**Point defects in crystals that contain germanium: maximum gap near the Fermi level and distance to the site's neighbours**

We ran rev-vdW-DF2 calculations in VASP on 14 point defects in crystals that contain germanium, and the table shows the resulting maximum gap near the Fermi level and distance to the site's neighbours.

```
crystal      crystal structure                                             defect  max. gap near the Fermi level (eV)  mean distance to neighbours (Å)
GeSb2Se4                   R3m                         Sn-doped, cell of 28 atoms                                0.22                           2.9495
Ge2As2Te5                P-3m1                         Ga-doped, cell of 36 atoms                                0.22                           2.9686
GeSb2Te4                   R3m                         Ag-doped, cell of 28 atoms                                0.22                           2.8508
Ge2Sn2Se3S                  Pm                                           16.7% As                                0.23                           2.8436
GeBi2Sb2Te7              P-3m1                         As-doped, cell of 36 atoms                                0.25                           2.7899
GePbPBr                 Pmn2_1                                           12.5% Al                                0.27                           2.3969
ScGe2SbTe5                P3m1                          S-doped, cell of 36 atoms                                0.28                           2.9706
GeSb2Te3Se                  Pm                          I-doped, cell of 28 atoms                                0.33                           3.0440
GeSnSe2                 Pmn2_1                          I-doped, cell of 32 atoms                                0.36                           3.1707
Ge4Se3S                     Pm                                           6.25% Ga                                0.51                           2.5268
Ge8Se7S                     Pm                                           7.14% Br                                0.58                           2.9175
Sc2Ge2Te5                P-3m1                          S-doped, cell of 36 atoms                                0.70                           2.8081
Ge3N4                   P6_3/m                         Se-doped, cell of 42 atoms                                1.04                           2.0117
GeS                       Pnma  6.25% Br, +1.2% biaxial strain in the (100) plane                                1.17                           2.8602
```

- The distance to the site's neighbours ranges from 2.0117 Å for Se-doped Ge3N4 up to 3.1707 Å for I-doped GeSnSe2.
- We could not find any clear connection between the distance to the site's neighbours and the maximum gap near the Fermi level in these crystals.
- Although the distance to the site's neighbours of Ge2Sn2Se3S with 16.7% As (2.8436 Å) is almost equal to that of GeS with 6.25% Br (2.8602 Å), the two crystals differ markedly in maximum gap near the Fermi level: 0.23 eV against 1.17 eV.